This table collects HSE06@PBE results for the band gaps of 9 crystals of space group Imm2. I performed the calculations with GPAW. Before these calculations, I relaxed the crystal structures with a different method, PBEsol. The column of mean atomic masses reflects only the composition given by each formula, not the calculations.

| crystal | band gap (eV) | mean atomic mass (u) |
|---|---|---|
| MgZn2Te3 | 2.4 | 89.6 |
| Sr6SiGeO2 | 0.6 | 65.8 |
| MgZn2Se3 | 2.7 | 65.3 |
| Ga2InAsP2 | 1.5 | 65.2 |
| CsRbGa2BrCl5 | 1.9 | 61.5 |
| MgZn2S3 | 3.7 | 41.9 |
| MgZn2O3 | 3.3 | 33.8 |
| Na3LiZn2S4 | 2.6 | 33.5 |
| SiGeO4 | 6.1 | 27.5 |

The band gap ranges from 0.6 eV for Sr6SiGeO2 to 6.1 eV for SiGeO4. A higher mean atomic mass mostly goes along with a smaller band gap in this set. Compare MgZn2Te3 and Ga2InAsP2. The mean atomic mass of MgZn2Te3 is higher (89.6 u against 65.2 u), but its band gap is larger (2.4 eV against 1.5 eV), contrary to the tendency. Along the series MgZn2O3 3.3 eV, MgZn2S3 3.7 eV, MgZn2Se3 2.7 eV, MgZn2Te3 2.4 eV, the band gap does not change in one direction throughout.